Minimum direct gaps of crystals that contain boron

This table covers minimum direct gaps for 11 crystals that contain boron. The numbers come from calculations. They were run in VASP with mBJ. The crystal structures were relaxed beforehand with rev-vdW-DF2. The mean atomic mass is not a calculated result. It follows from the formula.

```
crystal        minimum direct gap (eV)  mean atomic mass (u)
AlBN2 (Pmm2)                     4.617                 16.45
BN (P6_3/mmc)                    5.350                 12.41
AlB2N3 (Cm)                      4.179                 15.10
InBN2 (Pmm2)                     1.620                 38.41
B2PN (Pmm2)                      2.227                 16.65
BN (Fmm2)                        6.340                 12.41
AlBN2 (C2/m)                     4.280                 16.45
BAs (Fmm2)                       1.053                 42.87
AlB4N5 (Cm)                      4.229                 14.03
B3PN2 (Cm)                       2.777                 15.24
BP (Fmm2)                        1.265                 20.89
```

The top value of the minimum direct gap belongs to BN (Fmm2): 6.340 eV. The bottom value belongs to BAs: 1.053 eV. The minimum direct gap tends to go against the mean atomic mass. Crystals whose mean atomic mass is higher mostly have a minimum direct gap that is smaller.

Not every pair fits. AlBN2 (Pmm2) has the higher mean atomic mass, 16.45 u compared with 15.10 u for AlB2N3. Its minimum direct gap, 4.617 eV, is larger than the 4.179 eV of AlB2N3. A similar mean atomic mass does not mean a similar minimum direct gap. AlBN2 (Pmm2) has 16.45 u and B2PN has 16.65 u. Yet their minimum direct gap values are 4.617 eV and 2.227 eV. Split the table into two groups. The 3 crystals that contain phosphorus have a mean minimum direct gap of 2.090 eV. The rest average 3.958 eV. One element moves down its group in BN (Fmm2) 6.340 eV, BP 1.265 eV, BAs 1.053 eV. Each step lowers the minimum direct gap.